Calculated effective electron mass and minimum direct gap for crystals that contain tin

The rows hold 6 crystals that contain tin. Their effective electron mass and minimum direct gap are calculated values, obtained with PBEsol in GPAW. The structures were relaxed beforehand with r2SCAN. Unlike the other values, mean atomic mass is taken directly from the formula.

| crystal | structure | electron mass (mₑ) | mean atomic mass (u) | minimum direct gap (eV) |
|---|---|---|---|---|
| Si2GeSnO8 | P3m1 | 0.6 | 31.29 | 3.1 |
| HfSi2SnO8 | P2 | 0.5 | 40.11 | 3.6 |
| SnO2 | P6_222 | 0.5 | 50.24 | 2.0 |
| SnPbBr2F2 | P4mm | 0.4 | 87.29 | 2.1 |
| GeSnTeSe | R3m | 0.4 | 99.48 | 0.4 |
| SnPbO3 | cubic perovskite | 0.2 | 74.78 | 2.4 |

Sort the rows by mean atomic mass, and the effective electron mass mostly falls. Compare GeSnTeSe with SnPbO3. The mean atomic mass is 99.48 u for GeSnTeSe and 74.78 u for SnPbO3. The effective electron mass is 0.4 mₑ and 0.2 mₑ. So GeSnTeSe has the higher mean atomic mass and yet the larger effective electron mass. Si2GeSnO8 has the largest effective electron mass in the table, 0.6 mₑ. SnPbO3 has the smallest effective electron mass, 0.2 mₑ.